We report the minimum direct gap, formation energy and mean nearest-neighbour distance of 6 crystals that contain beryllium. Each value was calculated with optB86b-vdW, as implemented in VASP.

\begin{tabular}{lrrrr}
\hline
crystal & structure & minimum direct gap (eV) & formation energy (eV/atom) & mean nearest-neighbour distance (Å) \\
\hline
Be2SiSnP4 & I-4 & 1.29 & -0.322 & 2.228 \\
BeCdSeS & P3m1 & 0.94 & -0.646 & 2.299 \\
BeS & NiAs type & 3.57 & -0.749 & 2.313 \\
BeS & P-3m1 & 4.74 & -1.109 & 2.091 \\
BeS & wurtzite & 5.17 & -1.236 & 2.107 \\
BeS & zinc blende & 5.68 & -1.243 & 2.108 \\
\hline
\end{tabular}

Of the crystals in the table, BeS (zinc blende) has the largest minimum direct gap (5.68 eV) and BeCdSeS the smallest minimum direct gap (0.94 eV). Crystals with a higher formation energy tend to have a smaller minimum direct gap. The trend does not hold for Be2SiSnP4 and BeCdSeS. Although the formation energy of Be2SiSnP4 is higher (-0.322 eV/atom compared with -0.646 eV/atom), its minimum direct gap is larger, at 1.29 eV against 0.94 eV.